### Crystals that contain selenium: density, band gap and effective hole mass

The table lists the density, band gap and effective hole mass of 12 crystals that contain selenium, calculated with PBE+D3(BJ) in CP2K 2026.2.

```json
[
  {"crystal": "Li3PSe2S2 (Fmm2)", "density (g/cm³)": 2.8, "band gap (eV)": 2.20, "hole mass (mₑ)": 1.0},
  {"crystal": "Li3PSe4 (I-42m)", "density (g/cm³)": 3.5, "band gap (eV)": 1.72, "hole mass (mₑ)": 0.9},
  {"crystal": "LiAlSe2 (R3m)", "density (g/cm³)": 3.6, "band gap (eV)": 0.84, "hole mass (mₑ)": 0.6},
  {"crystal": "Sn3SeS5 (P3m1)", "density (g/cm³)": 4.8, "band gap (eV)": 0.80, "hole mass (mₑ)": 0.5},
  {"crystal": "SnSeS (C2/m)", "density (g/cm³)": 5.2, "band gap (eV)": 0.53, "hole mass (mₑ)": 0.6},
  {"crystal": "GaInSe2 (Pm)", "density (g/cm³)": 5.3, "band gap (eV)": 0.40, "hole mass (mₑ)": 0.1},
  {"crystal": "ZnCdTeSe (P-4m2)", "density (g/cm³)": 5.6, "band gap (eV)": 0.60, "hole mass (mₑ)": 0.2},
  {"crystal": "CdPbTeSe (Pmm2)", "density (g/cm³)": 5.8, "band gap (eV)": 0.43, "hole mass (mₑ)": 0.5},
  {"crystal": "AlBiSe3 (R3c)", "density (g/cm³)": 6.3, "band gap (eV)": 0.92, "hole mass (mₑ)": 0.4},
  {"crystal": "Bi4Sb4TeSe5S6 (Pm)", "density (g/cm³)": 6.4, "band gap (eV)": 0.33, "hole mass (mₑ)": 0.2},
  {"crystal": "AgBiTeSe (R3m)", "density (g/cm³)": 6.6, "band gap (eV)": 0.50, "hole mass (mₑ)": 0.3},
  {"crystal": "HgPbSe2 (P3m1)", "density (g/cm³)": 6.8, "band gap (eV)": 0.50, "hole mass (mₑ)": 0.5}
]
```

Where the effective hole mass is larger, the band gap is usually larger too. Compare SnSeS and AlBiSe3: effective hole mass 0.6 mₑ against 0.4 mₑ, band gap 0.53 eV against 0.92 eV. Despite the larger effective hole mass, SnSeS has the smaller band gap. With PBE+D3(BJ), calculated band gaps tend to come out smaller than in experiment.